### Computed elastic constant C12 and Poisson's ratio of crystals of three elements

Here 10 crystals of three elements are listed with elastic constant C12 and Poisson's ratio. These values were calculated in UPET 0.3.1 with PET-MAD-S 1.6.

| crystal | structure | C12 (GPa) | Poisson's ratio |
|---|---|---|---|
| Ga3Ir4Si | Im-3m | 203.18 | 0.45 |
| TiNbC | R3m | 93.94 | 0.40 |
| TaCu3S4 | I-42m | 74.27 | 0.39 |
| Al2CuAu | P3m1 | 75.80 | 0.35 |
| Nb6AlIn | Pm-3 | 100.01 | 0.35 |
| YGa4N5 | R-3m | 163.87 | 0.29 |
| CsRbCl2 | R-3m | 8.12 | 0.28 |
| NaMgBi | P4/nmm | 5.44 | 0.23 |
| ZrSiSe | P4/nmm | 64.23 | 0.20 |
| NaMgSb | P4/nmm | 2.94 | 0.19 |

In most pairs of crystals, the one with the higher elastic constant C12 also has the higher Poisson's ratio. The tendency fails for YGa4N5 and TaCu3S4. The elastic constant C12 is 163.87 GPa for YGa4N5 and 74.27 GPa for TaCu3S4. The Poisson's ratio is 0.29 for YGa4N5 and 0.39 for TaCu3S4, so that of YGa4N5 is lower.